Calculated mean nearest-neighbour distance and surface energy of films that contain cobalt

The table below lists the mean nearest-neighbour distance and surface energy of 10 films that contain cobalt, all calculated with MEAM in LAMMPS.

```
crystal	crystal structure	film	mean nearest-neighbour distance (Å)	surface energy (J/m²)
FeCo8Ni3(10-10)	P-31m	3.7 Å	2.355	2.113
MnCoNi2(110)	F-43m	7.9 Å	2.392	1.584
Al2CoNi(110)	P4/mmm	4.0 Å	2.395	1.343
Fe2CoNi(100)	I4/mmm	3.6 Å	2.396	2.096
CoCu2(110)	I4/mmm	3.5 Å	2.409	1.510
CoNi(11-20)	R-3m	4.9 Å	2.413	2.016
CoNi4(100)	C2/m	7.1 Å	2.455	1.962
Fe2CoNi3(100)	C2	8.1 Å	2.474	1.891
Co3Pd2(110)	I4/mmm	5.5 Å	2.511	2.167
Al6Co(110)	Immm	11.3 Å	2.647	0.807
```

At 2.167 J/m², the surface energy of Co3Pd2(110) is highest among these crystals, and at 0.807 J/m², that of Al6Co(110) is lowest. Neither a rising nor a falling tendency of the mean nearest-neighbour distance with the surface energy can be made out in these data.